Crystals that contain lithium: density, volume per atom and formation energy

Set: 9 crystals that contain lithium. Quantities: density, volume per atom and formation energy. Source: PBEsol calculations in Quantum ESPRESSO 7.5. The column of mean atomic mass needs no calculation. The formula fixes it.

| crystal | structure | density (g/cm³) | mean atomic mass (u) | volume per atom (Å³) | formation energy (eV/atom) |
|---|---|---|---|---|---|
| LiCuO | I4/mmm | 4.32 | 28.8 | 11.092 | -1.210 |
| Na3LiH4 | Pm-3m | 1.32 | 10.0 | 12.524 | -0.237 |
| LiSn2BiO6 | R3 | 7.23 | 54.9 | 12.620 | -1.587 |
| LiTaNCl | P-6m2 | 7.49 | 59.3 | 13.159 | -0.817 |
| Li2AuGe | F-43m | 8.12 | 70.9 | 14.499 | -0.509 |
| LiAuPbN2 | P-4m2 | 9.87 | 87.8 | 14.780 | 0.693 |
| Li2La2Ge3 | Cmcm | 5.76 | 72.8 | 21.001 | -0.754 |
| LiNbSe3 | C2/m | 5.30 | 67.4 | 21.108 | -0.784 |
| CaLi2 | I4/mmm | 1.10 | 18.0 | 27.110 | 0.010 |

The density spans from 1.10 g/cm³ for CaLi2 to 9.87 g/cm³ for LiAuPbN2. In most cases, where the density is higher, the mean atomic mass is higher. The trend fails for LiSn2BiO6 against LiNbSe3. Density: 7.23 g/cm³ and 5.30 g/cm³. Mean atomic mass: 54.9 u and 67.4 u. The mean atomic mass of LiSn2BiO6 is lower despite the higher density. Why LiNbSe3 is less dense than LiSn2BiO6: its atoms take up more room. The volumes per atom are 21.108 Å³ and 12.620 Å³. This is enough to offset the heavier atoms of LiNbSe3.